The elastic constant C12, formation energy and elastic constant C44 of 14 crystals of four elements were determined by SevenNet-l3i5+D3(BJ) calculations in SevenNet and are presented below.

```
crystal             C12 (GPa)  formation energy (eV/atom)  C44 (GPa)
Cs2HfI3Cl3 (R3m)            8                       −1.87        4.4
K4TaSbO6 (P3)              37                       −1.97        6.1
Ba2SnPbF8 (P4mm)            2                       −3.17        8.9
LuScBr2O2 (P4mm)           44                       −3.00        9.9
TiSn2Se3S3 (P3m1)          40                       −0.69       10.4
ScAlCu2O4 (P-3m1)          86                       −2.18       21.9
LaScNb2O8 (I-4)           134                       −3.03       22.5
InCu2BSe4 (I-4)            62                       −0.23       26.3
Li2AlGaGe2 (R3m)           50                       −0.32       27.9
LaTaPb2O6 (R-3)            98                       −2.37       41.9
Ba2ZrSnO6 (P4/mmm)         78                       −2.83       85.8
Al2GaInO6 (R3)            167                       −2.40       89.0
TaAlPb2O6 (P4/mmm)        106                       −2.27       98.9
ScAl2GaN4 (P4mm)           59                       −1.20      169.0
```

Crystals with a higher elastic constant C12 tend to have a higher elastic constant C44. This tendency is not without exceptions. Although LaScNb2O8 has the higher elastic constant C12 (134 GPa against 59 GPa for ScAl2GaN4), its elastic constant C44 of 22.5 GPa is lower than that of ScAl2GaN4, 169.0 GPa.